For 9 silver vacancies I computed the defect formation energy, maximum shift of a host atom and outward shift of the neighbours with PBEsol in VASP 6.6.1. The table gives the results.

\begin{tabular}{lrrrrr}
\hline
crystal & crystal structure & defect & defect formation energy (eV) & max. shift of a host atom (Å) & mean outward shift of neighbours (Å) \\
\hline
Ag & hcp & Ag vacancy, cell of 35 atoms & 1.02 & 0.03 & -0.03 \\
Al2CoAg & P4/mmm & Ag vacancy, cell of 31 atoms & 0.60 & 0.06 & -0.04 \\
Ag3Au5 & I4/mmm & Ag vacancy (next to 4 Ag and 8 Au), cell of 31 atoms & 0.68 & 0.08 & -0.04 \\
AgCl & rock salt & Ag vacancy, cell of 31 atoms & 0.10 & 0.08 & 0.08 \\
CaHfAg2Sn4 & P4/mmm & Ag vacancy (next to 4 Ca and 8 Sn), cell of 31 atoms & 0.30 & 0.09 & -0.01 \\
AlAg & WC type & Ag vacancy, cell of 35 atoms & 0.33 & 0.09 & -0.06 \\
MgAg6Cl8 & Fm-3m & Ag vacancy, cell of 29 atoms & 0.15 & 0.11 & 0.06 \\
BaAlAgH6 & F-43m & Ag vacancy, cell of 35 atoms & 0.00 & 0.15 & 0.12 \\
BaAg4Sb2 & R-3m & Ag vacancy (7-fold site), cell of 27 atoms & 0.44 & 0.26 & -0.17 \\
\hline
\end{tabular}

The highest defect formation energy I found is that of the Ag vacancy in Ag (1.02 eV). The lowest defect formation energy is that of the Ag vacancy in BaAlAgH6 (0.00 eV). Crystals with a higher defect formation energy mostly have a smaller outward shift of the neighbours. The Ag vacancy in Ag and the Ag vacancy in AlAg go against this. The Ag vacancy in Ag has the higher defect formation energy of the two (1.02 eV against 0.33 eV), but its outward shift of the neighbours of -0.03 Å is larger than the -0.06 Å of the Ag vacancy in AlAg. The Ag vacancy in Ag3Au5 likewise does not follow the tendency when compared with the Ag vacancy in BaAg4Sb2. Its defect formation energy is higher (0.68 eV versus 0.44 eV), but its outward shift of the neighbours is larger (-0.04 Å versus -0.17 Å). All defects are neutral. Their energies are for atoms exchanged with the pure elements.